### Calculated formation energy, volume per atom and density of crystals of space group C2/m that contain silicon

We calculated the formation energy, volume per atom and density of 9 crystals of space group C2/m that contain silicon. The method was PBE, and the program was CP2K. The mean atomic mass comes from the formula alone, not from the calculations.

```
crystal    mean atomic mass (u)  formation energy (eV/atom)  volume per atom (Å³)  density (g/cm³)
SiGeSn                     73.1                        0.09                26.532            4.578
Zr2Si3Sb                   64.7                       −0.53                18.756            5.732
Hf2W3Si10                  79.3                       −0.31                14.585            9.027
Zr2Si3Pb                   79.0                       −0.43                19.189            6.835
TiNbSi4                    42.2                       −0.47                14.799            4.733
Ir3RuSi8                   75.2                       −0.41                15.553            8.029
SiGe2                      57.8                        0.01                22.668            4.233
Ru2W3Si10                  69.0                       −0.30                13.496            8.485
W3Mo2Si10                  68.3                       −0.38                13.614            8.329
```

SiGeSn has the largest volume per atom in the table, 26.532 Å³. Ru2W3Si10 has the smallest, 13.496 Å³. In most cases, a crystal with a larger volume per atom has a lower density. This is a tendency, not a law. Compare Zr2Si3Pb and TiNbSi4: volume per atom 19.189 Å³ and 14.799 Å³, density 6.835 g/cm³ and 4.733 g/cm³. Here the crystal with the larger volume per atom has the higher density, against the trend. Why is Zr2Si3Pb denser than TiNbSi4 when its atoms take up more room? Its atoms are heavier on average, 79.0 u against 42.2 u. Density is mean atomic mass over volume per atom. The higher mass outweighs the larger volume. Hf2W3Si10 and TiNbSi4 have nearly the same volume per atom: 14.585 Å³ and 14.799 Å³. Their density differs clearly, 9.027 g/cm³ against 4.733 g/cm³.